Listed: minimum optical phonon frequency, elastic constant C11 and Debye temperature of 9 crystals that contain arsenic, computed with PET-MAD-S 1.6 in UPET 0.3.1.

| crystal | structure | min. optical phonon at Γ (cm⁻¹) | C11 (GPa) | elastic Debye temperature (K) |
|---|---|---|---|---|
| Ga3In2SbAs4 | R3m | 32 | 96.1 | 263 |
| ZnPtAs2 | R3m | 50 | 94.8 | 146 |
| InBAsP | P-4m2 | 52 | 142.5 | 382 |
| Al2InAsP4 | P3m1 | 54 | 109.2 | 337 |
| LuCdCuAs2 | P3m1 | 61 | 123.7 | 216 |
| Al2GaAs3 | I-4m2 | 86 | 127.6 | 358 |
| Al4SbAs3 | P-43m | 87 | 94.6 | 352 |
| GaBAsP | P3m1 | 118 | 175.7 | 496 |
| B3AsPN | P3m1 | 161 | 288.8 | 764 |

At 161 cm⁻¹, the minimum optical phonon frequency of B3AsPN is the highest in the table. The lowest is that of Ga3In2SbAs4, at 32 cm⁻¹. Where the Debye temperature is higher, the minimum optical phonon frequency is usually higher as well. Against this trend, the minimum optical phonon frequency of InBAsP (52 cm⁻¹) is lower than that of LuCdCuAs2 (61 cm⁻¹), even though the Debye temperature of InBAsP (382 K) is higher than that of LuCdCuAs2 (216 K). The mean minimum optical phonon frequency is 110 cm⁻¹ for the 3 crystals that contain boron and 62 cm⁻¹ for all others. Whether each of these crystals can be made is not shown by such calculations, and some are known only on paper.